# Worked example on crystals of two elements: bulk modulus and density

Using LAMMPS 22 Jul 2025 with EAM, the bulk modulus and density were calculated for each of 15 crystals of two elements, and the table records the results.

| crystal | structure | bulk modulus (GPa) | density (g/cm³) |
|---|---|---|---|
| FePd | NiAs type | 160.08 | 10.1 |
| FeAu7 | Fm-3m | 177.75 | 18.4 |
| Co2Cu3 | Immm | 131.29 | 8.9 |
| CoCu8 | I4/mmm | 134.20 | 8.9 |
| ZrTa | CsCl type | 148.53 | 11.2 |
| Ni5Au2 | C2/m | 135.46 | 12.9 |
| FeCo3 | P-3m1 | 165.26 | 8.6 |
| FeNi2 | Pmmm | 270.63 | 9.2 |
| Fe2Co5 | C2/m | 160.47 | 8.6 |
| AlNi | CsCl type | 161.54 | 6.3 |
| FePd3 | P4/mmm | 186.50 | 11.1 |
| Co7Cu | Cmm2 | 180.90 | 8.8 |
| Ni2Pd | Immm | 147.69 | 10.0 |
| FeW | CsCl type | 276.27 | 14.7 |
| Co3Pd4 | C2/m | 194.03 | 10.7 |

Of all entries, FeW had the highest bulk modulus (276.27 GPa) and Co2Cu3 the lowest bulk modulus (131.29 GPa). Comparing the columns for density and bulk modulus revealed no clear tendency in either direction. Taking only the 7 crystals that contain iron, we obtained a mean bulk modulus of 199.57 GPa, compared with 154.20 GPa for all others.